## Table of minimum direct gap, mean nearest-neighbour distance and ionisation energy for films with (100) faces

For this report I calculated the minimum direct gap, mean nearest-neighbour distance and ionisation energy of 15 films with (100) faces with PBEsol, using VASP, and the results are collected in the table.

\begin{tabular}{lrrrrr}
\hline
crystal & crystal structure & film & minimum direct gap (eV) & mean nearest-neighbour distance (Å) & ionisation energy (eV) \\
\hline
K2HgO2(100) & I4/mmm & 5.8 Å & 0.566 & 2.16 & 3.083 \\
MgPbO2(100) & P4/nmm & 4.0 Å & 1.864 & 2.09 & 4.788 \\
In2PBr(100) & Pmn2\_1 & 8.3 Å & 0.922 & 2.61 & 4.970 \\
BaSeO3(100) & P2\_1/m & 8.9 Å & 3.927 & 1.90 & 5.071 \\
InBAsP(100) & Pmn2\_1 & 5.5 Å & 0.548 & 2.11 & 5.124 \\
Al2InAs3(100) & I-4m2 & 6.2 Å & 0.640 & 2.49 & 5.133 \\
Mg10Zn3Sn2O15(100) & – & 13 Å, Sn at the surface & 1.161 & 2.03 & 5.199 \\
Sr2LiReO6(100) & I4/m & 8.3 Å & 0.541 & 1.95 & 5.450 \\
GaInN2(100) & Pmn2\_1 & 6.7 Å & 0.974 & 1.94 & 5.562 \\
Zn5Se4S(100) & I-4m2 & 5.9 Å & 1.973 & 2.36 & 5.675 \\
BSbO4(100) & I-4 & 9.6 Å & 2.459 & 1.53 & 6.600 \\
AlGa2InO6(100) & – & 12 Å, In at the surface & 2.368 & 1.87 & 6.640 \\
BeO(100) & P4\_2/mnm & 11.5 Å & 5.881 & 1.58 & 6.967 \\
HfGeO4(100) & Cmmm & 13.1 Å & 1.214 & 1.90 & 7.910 \\
SiO2(100) & P4\_32\_12 & 7.6 Å & 5.625 & 1.62 & 8.042 \\
\hline
\end{tabular}

At the top of the range for ionisation energy is SiO2(100) with 8.042 eV, and at the bottom is K2HgO2(100) with 3.083 eV. Crystals with a higher ionisation energy mostly have a smaller mean nearest-neighbour distance, though this is a tendency and not a strict rule. For Zn5Se4S(100) and BaSeO3(100), the relation is reversed. The ionisation energy of Zn5Se4S(100) is higher (5.675 eV against 5.071 eV), but its mean nearest-neighbour distance is larger (2.36 Å against 1.90 Å). Al2InAs3(100) and MgPbO2(100) also do not follow the pattern. With 5.133 eV, Al2InAs3(100) has the higher ionisation energy of the two (MgPbO2(100) has 4.788 eV), but its mean nearest-neighbour distance is larger: 2.49 Å for Al2InAs3(100) and 2.09 Å for MgPbO2(100). I found that BaSeO3(100) and Al2InAs3(100) are very close in ionisation energy, with 5.071 eV and 5.133 eV, while the mean nearest-neighbour distance is 1.90 Å for the first and 2.49 Å for the second.